The table lists volume per atom and density of states near the Fermi level for 9 crystals that contain silver, calculated with PBEsol in GPAW.

```
crystal	volume per atom (Å³)	DOS within 0.2 eV of the Fermi level (states/eV per atom)
MgAg2 (Cmcm)	17.223	0.323
Al3Ag5 (Cmmm)	16.024	0.218
TiAl5AgW2 (Fmm2)	15.426	0.752
CoAg2Sn (P4/nmm)	15.983	0.470
AgW (Cmme)	16.137	0.490
Cs2GaAgCl6 (P4/mmm)	26.429	0.111
NbAg (Cmme)	16.977	0.591
AgAuO2 (Cmcm)	14.630	0.155
Al4Ag (I4/m)	16.420	0.358
```

The volume per atom ranges from 14.630 Å³ for AgAuO2 to 26.429 Å³ for Cs2GaAgCl6. Sorting the crystals by density of states near the Fermi level does not bring any clear order into their volumes per atom.